# Table of calculated defect formation energy and density of states near the Fermi level: point defects in crystals that contain molybdenum

This table gives calculated values, not measured ones: the defect formation energy and density of states near the Fermi level of 7 point defects in crystals that contain molybdenum, obtained with r2SCAN+D3(BJ) in the unnamed code.

```
crystal	crystal structure	defect	defect formation energy (eV)	DOS within 0.4 eV of the Fermi level (states/eV per atom)
W3MoTe4S4	Pm	H interstitial, cell of 25 atoms	0.9	0.258
TaWMoS6	P3m1	S-on-W antisite, cell of 36 atoms	6.5	0.334
TaWMo2S8	Imm2	Mo vacancy, cell of 23 atoms	6.5	0.356
NbWMo2S8	Imm2	Mo vacancy, cell of 23 atoms	6.5	0.370
Mo3B2	P4/mbm	H interstitial, cell of 31 atoms	0.9	0.477
NbW2MoS8	Pmm2	W vacancy (site 2 of 2), cell of 23 atoms	6.9	0.550
NbMoS4	P-6m2	Mo vacancy, −1.2% biaxial strain in the (0001) plane, cell of 23 atoms	7.2	0.671
```

The table shows a tendency for the defect formation energy to increase along with the density of states near the Fermi level. The tendency does not hold between the H interstitial in Mo3B2 and the S-on-W antisite in TaWMoS6: the density of states near the Fermi level is 0.477 states/eV per atom for the H interstitial in Mo3B2 and 0.334 states/eV per atom for the S-on-W antisite in TaWMoS6, but the defect formation energy is 0.9 eV for the H interstitial in Mo3B2 and 6.5 eV for the S-on-W antisite in TaWMoS6, so the H interstitial in Mo3B2 has the lower defect formation energy. The defect energies refer to neutral defects, with atoms exchanged with the pure elements.